For 20 crystals of space group Pm-3m, the table gives the density of states near the Fermi level, elastic constant C11 and elastic constant C12 as calculated with PBEsol in VASP.

```
crystal  DOS within 0.2 eV of the Fermi level (states/eV per atom)  C11 (GPa)  C12 (GPa)
Hf3MoC4                                                       0.34     590.39     121.34
La3InO                                                        0.60     134.75      42.56
Sc3NbN4                                                       0.20     526.50     109.36
Sc3InO                                                        0.64     197.09      63.62
Co4N                                                          1.33     460.71     147.38
Ta3AlC                                                        1.31     254.45     204.34
Ti3VC4                                                        0.30     583.25     129.25
Ag3IO                                                         0.28      90.89      73.00
Y3MgN                                                         1.06     137.68      47.08
GaCu3N                                                        0.37     202.33     109.89
LuSc3N                                                        1.56     104.84      76.24
Cr3GaP                                                        0.87     315.05      14.42
Cd3SnO                                                        0.40      85.43      68.58
Zr3VC4                                                        0.34     511.64     110.51
YAg3B                                                         0.40     220.95      60.18
V4C3N                                                         0.58     692.78     153.76
ZnSn3S4                                                       0.21     146.58      24.05
HfV3C4                                                        0.53     627.60     127.44
Cr3GaO                                                        0.96     509.51     112.83
BaCa3O                                                        0.67      24.42      27.58
```

For the elastic constant C12, the extremes are Ta3AlC at 204.34 GPa and Cr3GaP at 14.42 GPa. In most cases, a crystal with a higher elastic constant C12 also has a higher elastic constant C11. Ag3IO goes against this tendency. Its elastic constant C12 is higher than that of Cr3GaP (73.00 GPa against 14.42 GPa), yet its elastic constant C11, 90.89 GPa, is lower than the 315.05 GPa of Cr3GaP. Compare Ta3AlC and Hf3MoC4 as well. The elastic constant C12 of Ta3AlC (204.34 GPa) is higher than that of Hf3MoC4 (121.34 GPa), while the elastic constant C11 of Ta3AlC is lower, with 254.45 GPa against 590.39 GPa. Averaged over the 6 crystals that contain carbon, the elastic constant C12 is 141.11 GPa, compared with 69.77 GPa for the rest.